Here we look at 12 films with (010) faces that contain phosphorus. Their minimum direct gap and electron affinity were calculated with PBEsol, using VASP 6.6.1, and are given in the table.

```
crystal	crystal structure	film	minimum direct gap (eV)	electron affinity (eV)
Ga3Sb2P(010)	Imm2	18.7 Å	0.299	4.28
In3Sb2P(010)	Imm2	13.4 Å	0.331	4.24
In3SbP2(010)	Imm2	19.4 Å	0.337	4.25
AlIn4Sb2P3(010)	R3m	6.4 Å	0.471	4.67
In6AsP5(010)	Cm	18.8 Å	0.795	4.29
Al6Sb3As2P(010)	Cm	12.5 Å	1.067	4.37
Al2GaIn2P5(010)	Cm	7.9 Å	1.525	4.19
AlGaInP3(010)	Imm2	4.0 Å	1.650	3.87
Al5SbAs3P(010)	Cm	4.1 Å	1.800	3.82
Ga4InP5(010)	Cm	3.9 Å	1.947	3.78
Al3Ga2As3P2(010)	Cm	4.0 Å	1.984	3.81
AlGa2In2P5(010)	Cm	4.0 Å	1.991	3.76
```

The largest electron affinity we found belongs to AlIn4Sb2P3(010), at 4.67 eV. The smallest belongs to AlGa2In2P5(010), at 3.76 eV. Crystals with a larger electron affinity mostly have a smaller minimum direct gap. One case that goes against this is Al6Sb3As2P(010) compared with In3Sb2P(010). With an electron affinity of 4.37 eV against 4.24 eV, Al6Sb3As2P(010) has the larger electron affinity, but its minimum direct gap of 1.067 eV is larger than the 0.331 eV of In3Sb2P(010). AlIn4Sb2P3(010) and Ga3Sb2P(010) also break the pattern: AlIn4Sb2P3(010) has the larger electron affinity (4.67 eV against 4.28 eV), yet its minimum direct gap of 0.471 eV is larger than the 0.299 eV of Ga3Sb2P(010).